Bulk modulus and elastic constant C13 for crystals of space group P4/mmm

Below are the bulk modulus and elastic constant C13 of 9 crystals of space group P4/mmm, as calculated using SevenNet-0 in SevenNet 0.13.0.

```
crystal     bulk modulus (GPa)  C13 (GPa)
Cs2BaV4O12                  38      25.36
Hg2TeSe                     53      48.78
CsLaPb2O6                  104      58.94
Ba2TiRuO6                  150     110.48
KLaRu2O6                   151     113.36
Ca2ZrTiO6                  168      90.44
Al4Ni3Ru                   179     160.85
TiNb3Ru4                   231     219.05
TiNbN2                     293     129.58
```

The highest bulk modulus belongs to TiNbN2 (293 GPa) and the lowest to Cs2BaV4O12 (38 GPa). Crystals whose bulk modulus is higher mostly show a higher elastic constant C13 as well. Ca2ZrTiO6 and Ba2TiRuO6 are an exception: the bulk modulus of Ca2ZrTiO6 is higher (168 GPa against 150 GPa), but its elastic constant C13 of 90.44 GPa is lower than that of Ba2TiRuO6 (110.48 GPa). Splitting the table, the 4 crystals that contain titanium give a mean bulk modulus of 210 GPa and the others 105 GPa.